### Results for crystals of space group I-4m2: maximum zone-centre phonon frequency without LO shift and density

The table lists 13 crystals of space group I-4m2 together with their maximum zone-centre phonon frequency without LO shift and density. All values were calculated with MACE-MPA-0 in MACE 0.3.16.

| crystal | max. phonon at Γ, no LO shift (cm⁻¹) | density (g/cm³) |
|---|---|---|
| Ge3SnPb2 | 170.36 | 6.72 |
| Sn4TeSeS2 | 171.64 | 5.57 |
| Ge4TeSeS2 | 177.88 | 5.15 |
| Pb4TeSeS2 | 185.04 | 7.55 |
| ScInGeSe4 | 232.73 | 5.26 |
| AlIn2As3 | 318.87 | 4.86 |
| CaNiPCl | 364.87 | 3.22 |
| Si4Pb | 398.41 | 4.41 |
| GdYSi4 | 414.35 | 5.19 |
| TiCu2PbO4 | 484.94 | 7.01 |
| MgZn4O5 | 564.45 | 4.91 |
| Zr2Mo2CN | 593.24 | 7.87 |
| ScNbSi2O8 | 976.94 | 4.11 |

The highest maximum zone-centre phonon frequency without LO shift in this set belongs to ScNbSi2O8, and the lowest maximum zone-centre phonon frequency without LO shift belongs to Ge3SnPb2. Their values are 976.94 cm⁻¹ and 170.36 cm⁻¹. The density does not follow the maximum zone-centre phonon frequency without LO shift in any obvious way. Neither one rises or falls with the other across the table. It helps to look at a subset. Among the crystals, 3 contain oxygen. Their mean maximum zone-centre phonon frequency without LO shift is 675.44 cm⁻¹, against 302.74 cm⁻¹ for the remaining ones. Down the group, the maximum zone-centre phonon frequency without LO shift changes without a consistent direction: Ge4TeSeS2 177.88 cm⁻¹, Sn4TeSeS2 171.64 cm⁻¹, Pb4TeSeS2 185.04 cm⁻¹.